The following 12 hydrogen interstitials are listed with their maximum gap near the Fermi level and maximum atomic spin moment, as calculated in VASP with HSE06. The crystal structures were relaxed beforehand with r2SCAN.

\begin{tabular}{lrrrr}
\hline
crystal & crystal structure & defect & max. gap near the Fermi level (eV) & max. spin moment of an atom (μB) \\
\hline
Mn2O3 & Ia-3 & H interstitial, cell of 41 atoms & 0.33 & 3.88 \\
Tl2HgSiTe4 & I-42m & H interstitial, cell of 33 atoms & 0.42 & 0.33 \\
Al2InSbAs2 & Imm2 & H interstitial, cell of 31 atoms & 0.99 & 0.04 \\
WO3 & ReO3 type & H interstitial, cell of 33 atoms & 1.12 & 0.39 \\
MgCdSe2 & P3m1 & H interstitial, cell of 37 atoms & 1.61 & 0.15 \\
AlAs & wurtzite & H interstitial, cell of 37 atoms & 2.06 & 0.07 \\
CaI2 & Pnnm & H interstitial, cell of 25 atoms & 2.23 & 0.26 \\
ScAsO4 & I4\_1/amd & H interstitial, cell of 37 atoms & 2.34 & 0.25 \\
MgNiO3 & R-3 & H interstitial, cell of 41 atoms & 2.53 & 0.88 \\
HfTiO4 & Pc & H interstitial, cell of 25 atoms & 3.11 & 0.62 \\
TaVO5 & Pnma & H interstitial, cell of 29 atoms & 3.19 & 0.38 \\
Ta2O5 & C2/c & H interstitial, cell of 29 atoms & 4.02 & 0.49 \\
\hline
\end{tabular}

The maximum atomic spin moment of the H interstitial in Mn2O3, 3.88 μB, is the largest in the table. That of the H interstitial in Al2InSbAs2, 0.04 μB, is the smallest. In this table, maximum gap near the Fermi level does not follow maximum atomic spin moment in any clear way.